## Properties of tin-doped crystals: substitution energy, density of states near the Fermi level, distance to the site's neighbours and change in volume per atom

This table collects calculated substitution energy, density of states near the Fermi level, distance to the site's neighbours and change in volume per atom for 8 tin-doped crystals. All values come from PBEsol calculations carried out in GPAW 26.7.0.

| crystal | crystal structure | defect | substitution energy (eV) | DOS within 0.4 eV of the Fermi level (states/eV per atom) | mean distance to neighbours (Å) | change in volume (%) |
|---|---|---|---|---|---|---|
| Cu3SbS4 | I-42m | Sn-doped, cell of 32 atoms | -1.0 | 0.32 | 2.44 | -0.34 |
| ZrCuSiAs | P4/nmm | Sn-doped, cell of 32 atoms | 1.3 | 0.22 | 2.70 | 1.26 |
| ZrTiAs2 | P-6m2 | Sn-doped, cell of 32 atoms | 1.8 | 0.44 | 2.86 | 1.31 |
| Ga | Cmce | Sn-doped, cell of 32 atoms | 0.2 | 0.24 | 2.83 | 1.68 |
| LiGa2Ir | Heusler | Sn-doped, cell of 32 atoms | 0.6 | 0.41 | 2.69 | 1.74 |
| Al4CuPt | I422 | Sn-doped, cell of 24 atoms | 0.5 | 0.36 | 3.05 | 1.92 |
| Al2Ni | CdI2 type | Sn-doped, cell of 27 atoms | 0.8 | 0.44 | 2.57 | 2.30 |
| NiSiAs | half-Heusler | Sn-doped, cell of 24 atoms | 0.4 | 0.54 | 2.58 | 2.83 |

The density of states near the Fermi level is highest for Sn-doped NiSiAs and lowest for Sn-doped ZrCuSiAs, the two values being 0.54 states/eV per atom and 0.22 states/eV per atom. Crystals with a higher density of states near the Fermi level tend to have a larger change in volume per atom as well, although the relation is not strict. One exception is Sn-doped ZrTiAs2: its density of states near the Fermi level of 0.44 states/eV per atom is higher than the 0.36 states/eV per atom of Sn-doped Al4CuPt, but its change in volume per atom, 1.31 %, is smaller than that of Sn-doped Al4CuPt, 1.92 %. All defects are taken as neutral, with energies referred to exchange of atoms with the pure elements.